Here we collect 18 films with (010) faces and list their electron affinity, minimum direct gap and ionisation energy. All values were calculated with HSE06, using VASP 6.6.1. The crystal structures were relaxed beforehand with a different method, PBE.

```
crystal         crystal structure                   film  electron affinity (eV)  minimum direct gap (eV)  ionisation energy (eV)
SnO2(010)                    Pbcn                 11.7 Å                   6.051                     2.53                    8.49
TiSnO4(010)                  Cmmm                 10.1 Å                   5.178                     3.03                    8.21
SiO2(010)                       –  9 Å, O at the surface                   4.478                     3.23                    7.71
CuSbSe2(010)                 Pnma                 10.1 Å                   4.444                     1.60                    5.61
Ge2N2O(010)                Cmc2_1                 11.7 Å                   4.434                     3.04                    7.48
TiO2(010)                    Pbca                  4.6 Å                   4.257                     4.96                    9.18
Al5SbAs3P(010)               Imm2                  8.2 Å                   3.991                     1.87                    5.44
GaIn2Sb3(010)                Imm2                 13.8 Å                   3.957                     0.85                    4.81
Ge2SnTe3(010)                  Cm                  4.3 Å                   3.896                     1.09                    4.96
Sc2Se3(010)                  Pnma                  3.8 Å                   3.691                     3.20                    6.84
Sn2Pb3S5(010)                C2/m                  8.4 Å                   3.229                     1.78                    4.92
SiGeSn(010)                    Cm        6.3 Å, H-capped                   3.110                     2.12                    5.15
GeSnN2(010)                  Ima2                  7.8 Å                   3.096                     2.55                    5.07
ZrSiN2O(010)                   Cc                 11.5 Å                   3.082                     3.80                    6.86
Si3Ge(010)                 P2_1/m        3.9 Å, H-capped                   2.417                     4.00                    6.06
LaInCu2O4(010)               C2/m                  9.1 Å                   2.328                     2.50                    4.80
YSc2AlN4(010)                C2/m                  8.0 Å                   2.100                     1.80                    3.90
Na2S(010)                    Pnma                  8.6 Å                   1.855                     2.76                    4.62
```

On the whole, electron affinity and ionisation energy move in the same direction here. Crystals with a larger electron affinity mostly show a higher ionisation energy. The tendency does not hold everywhere. Take GaIn2Sb3(010) and Si3Ge(010): GaIn2Sb3(010) has the larger electron affinity, 3.957 eV against 2.417 eV, but its ionisation energy of 4.81 eV is lower than the 6.06 eV of Si3Ge(010). The same thing happens for Ge2SnTe3(010) and ZrSiN2O(010). Although Ge2SnTe3(010) has the larger electron affinity of the two (3.896 eV compared with 3.082 eV), its ionisation energy (4.96 eV) is lower than that of ZrSiN2O(010) (6.86 eV).